For 11 sheets that contain indium, the mean nearest-neighbour distance and density of states near the Fermi level were calculated with PBEsol, using GPAW 26.7.0, and are listed below.

```
crystal,mean nearest-neighbour distance (Å),DOS within 0.2 eV of the Fermi level (states/eV per atom)
InC12,1.5780,0.1
InAsTe2S,2.7406,0.2
ZnIn2O4,2.0359,0.2
In2GeTe4,2.8775,0.2
In2GeTe2S2,2.7066,0.2
In2TeSeS,2.6968,0.2
AlInTe2Se,2.7685,0.3
InGeBiTe4,2.9427,0.3
GaInTe2S,2.7175,0.4
In2Te3,2.9045,0.4
InGeSbTe4,2.9083,0.4
```

The mean nearest-neighbour distance is largest for InGeBiTe4, at 2.9427 Å, and smallest for InC12, at 1.5780 Å. Crystals with a higher density of states near the Fermi level tend to have a larger mean nearest-neighbour distance. The tendency does not hold for GaInTe2S compared with In2GeTe4. Although the density of states near the Fermi level of GaInTe2S is higher, at 0.4 states/eV per atom against 0.2 states/eV per atom, its mean nearest-neighbour distance of 2.7175 Å is smaller than the 2.8775 Å of In2GeTe4.